**Worked example: mean nearest-neighbour distance and density of crystals that contain tin**

Using rev-vdW-DF2 as implemented in Quantum ESPRESSO 7.5, the mean nearest-neighbour distance and density were calculated for 9 crystals that contain tin. The results are shown below. Keep in mind that the mean atomic mass needs no calculation of this kind, since the formula alone fixes it.

```
crystal     structure  mean nearest-neighbour distance (Å)  mean atomic mass (u)  density (g/cm³)
GeSn3O6            R3                               2.0545                  52.5             5.29
GeSnCl4          C2/m                               2.7300                  55.5             3.33
GeSnO2         P4/nmm                               2.1653                  55.8             5.78
Ti2Ge2SnC        P3m1                               2.3253                  62.0             5.44
CdSn3O4          C2/m                               2.2106                  66.6             6.66
PtSnS4          P-3m1                               2.5006                  73.7             5.88
GeSnSe2        P4/nmm                               2.7911                  87.3             5.57
ZrWSnSe6         P3m1                               2.6520                  96.4             6.68
GeSnBi2Te5        R3m                               3.0274                 138.6             6.95
```

Of the crystals in the table, GeSnBi2Te5 has the largest mean nearest-neighbour distance, 3.0274 Å, and GeSn3O6 the smallest, 2.0545 Å. As a rule, the mean nearest-neighbour distance and the mean atomic mass rise together here, although the rule need not hold for every pair. A case that runs against it is GeSnCl4, whose mean nearest-neighbour distance of 2.7300 Å exceeds the 2.2106 Å of CdSn3O4, while its mean atomic mass of 55.5 u is lower than the value for CdSn3O4, 66.6 u.